## Calculated surface energy, ionisation energy and minimum direct gap, films with (11-20) faces

The surface energy, ionisation energy and minimum direct gap given here for 18 films with (11-20) faces came from PBE calculations run in GPAW.

| crystal | crystal structure | film | surface energy (J/m²) | ionisation energy (eV) | minimum direct gap (eV) |
|---|---|---|---|---|---|
| TiZnO3(11-20) | R3c | 5.1 Å | 0.9 | 6.6 | 2.743 |
| MgCdS2(11-20) | P3m1 | 6.2 Å | 0.4 | 6.2 | 2.543 |
| Zn2TeSe(11-20) | R3m | 4.2 Å | 0.2 | 5.6 | 2.354 |
| GaP(11-20) | wurtzite | 7.8 Å | 0.7 | 5.5 | 2.045 |
| CdZnS2(11-20) | R3m | 6.0 Å | 0.4 | 6.0 | 1.998 |
| Li2NbSbO6(11-20) | R-3 | 7.8 Å | 1.2 | 7.0 | 1.901 |
| CdPbSeS(11-20) | R3m | 8.3 Å | 0.2 | 5.0 | 1.790 |
| GaAlAs2(11-20) | P3m1 | 8.1 Å | 0.5 | 5.3 | 1.680 |
| YCuTeO(11-20) | P3m1 | 6.0 Å | 0.2 | 4.2 | 1.676 |
| AlIn2P3(11-20) | P3m1 | 8.2 Å | 0.6 | 5.4 | 1.570 |
| YAlN2(11-20) | R3m | 5.1 Å | 1.0 | 3.5 | 1.052 |
| ZnSiP2(11-20) | P3m1 | 7.6 Å | 0.5 | 5.2 | 1.026 |
| HgCdTe2(11-20) | P3m1 | 11.7 Å | 0.1 | 5.2 | 0.922 |
| ZnSiSb2(11-20) | P3m1 | 4.3 Å | 0.3 | 5.1 | 0.874 |
| Hg2TeSe(11-20) | P3m1 | 9.1 Å | 0.1 | 5.3 | 0.782 |
| GaInAs2(11-20) | R3m | 10.6 Å | 0.5 | 4.9 | 0.727 |
| TiSiC2(11-20) | P3m1 | 8.0 Å | 1.9 | 4.1 | 0.720 |
| BeGeAs2(11-20) | R3m | 9.7 Å | 0.7 | 5.0 | 0.220 |

In most pairs of crystals, the one with the larger minimum direct gap also had the higher ionisation energy. Not every pair followed it. YCuTeO(11-20) had a larger minimum direct gap than Hg2TeSe(11-20) (1.676 eV against 0.782 eV), but an ionisation energy of 4.2 eV, which was lower than the 5.3 eV of Hg2TeSe(11-20).

Likewise, YAlN2(11-20) had a larger minimum direct gap than BeGeAs2(11-20), 1.052 eV compared with 0.220 eV. Its ionisation energy, at 3.5 eV, was nevertheless lower than the 5.0 eV recorded for BeGeAs2(11-20). Averaged over the 3 crystals that contain oxygen, the ionisation energy was 5.9 eV. For the remaining crystals the mean was 5.2 eV.